### Computed minimum direct gap and ionisation energy, films with (001) faces

The table lists the minimum direct gap and ionisation energy of 10 films with (001) faces, calculated with LDA in GPAW 26.7.0. The crystal structures were relaxed beforehand with a different method, PBEsol.

```
crystal      crystal structure                     film  minimum direct gap (eV)  ionisation energy (eV)
KF(001)              rock salt                   15.9 Å                      5.5                   6.412
CaCl2(001)                   –  10 Å, Ca at the surface                      4.9                   6.962
LiAlO2(001)           P4_12_12                    7.8 Å                      3.7                   6.612
SnF2(001)             P4_12_12                    6.2 Å                      3.0                   5.888
AgCl(001)            rock salt                    5.4 Å                      2.0                   5.969
TiO2(001)                    –   7 Å, Ti at the surface                      1.6                   6.011
NaSb(001)               P2_1/c                    5.5 Å                      1.2                   3.877
KHgSe(001)                   –    7 Å, K at the surface                      1.1                   3.555
RbHgSe(001)                  –   7 Å, Rb at the surface                      1.1                   3.121
PtI2(001)               P2_1/c                    6.7 Å                      0.4                   5.476
```

Most crystals with a higher ionisation energy also show a larger minimum direct gap. TiO2(001) departs from the tendency relative to SnF2(001): a higher ionisation energy (6.011 eV against 5.888 eV) with a smaller minimum direct gap (1.6 eV against 3.0 eV). The minimum direct gap is largest for KF(001), at 5.5 eV, and smallest for PtI2(001), at 0.4 eV.